## Lattice parameter b, density, lattice parameter c and volume per atom of crystals of space group Ima2 that contain antimony, calculated

Scope: 7 crystals of space group Ima2 that contain antimony. Quantities: lattice parameter b, density, lattice parameter c and volume per atom. All were calculated with PET-MAD-S 1.6 in UPET.

| crystal | b (Å) | density (g/cm³) | c (Å) | volume per atom (Å³) |
|---|---|---|---|---|
| Ga2SbP | 8.23 | 4.973 | 11.57 | 24.390 |
| Ga2SbAs | 8.37 | 5.406 | 11.81 | 25.811 |
| AlIn3SbAsP2 | 8.46 | 4.812 | 12.08 | 27.177 |
| AlGa2InSb4 | 8.84 | 5.219 | 12.50 | 30.556 |
| GaInSb2 | 8.99 | 5.559 | 12.68 | 31.969 |
| InAlSb2 | 9.00 | 4.978 | 12.71 | 32.134 |
| GaSbP2 | 9.67 | 4.673 | 9.74 | 22.516 |

The lattice parameter c ranges from 9.74 Å for GaSbP2 to 12.71 Å for InAlSb2. No crystal changes place when the table is sorted by lattice parameter c instead of volume per atom. Grouped by whether they contain indium: mean lattice parameter c is 12.49 Å for the 4 that do and 11.04 Å for those that do not.